Using PBEsol in SIESTA 5.4.2, we obtain the electron affinity and band gap of 9 films with (010) faces. The table below lists the results. The calculations start from crystal structures relaxed with r2SCAN.

```
crystal         crystal structure    film  electron affinity (eV)  band gap (eV)
ScInN2(010)                Pmc2_1   6.1 Å                   3.909            1.3
Nb2O5(010)                   Pmmn   6.4 Å                   3.966            1.8
Lu2Se3(010)                  Immm  11.0 Å                   4.025            1.5
ZnHg2Te3(010)                Imm2  13.3 Å                   4.088            0.9
ZrHfSe4(010)               P2_1/m   7.9 Å                   4.337            0.8
SiO2(010)                      Cc   8.7 Å                   4.786            1.7
TaVO5(010)                 P2_1/m   7.4 Å                   4.810            1.6
ZrSiGe2O8(010)               Cmmm   9.6 Å                   5.068            1.7
BaNiF4(010)                Cmc2_1   7.2 Å                   5.091            0.6
```

- Nb2O5(010) has the largest band gap in the table, 1.8 eV, and BaNiF4(010) has the smallest, 0.6 eV.
- The table shows no clear relation between the electron affinity and the band gap.
- The 4 crystals that contain oxygen have a mean band gap of 1.7 eV, the others a mean of 1.0 eV.
- With 5.068 eV and 5.091 eV, the electron affinity of ZrSiGe2O8(010) and BaNiF4(010) is almost equal, while the band gap is 1.7 eV for ZrSiGe2O8(010) and 0.6 eV for BaNiF4(010).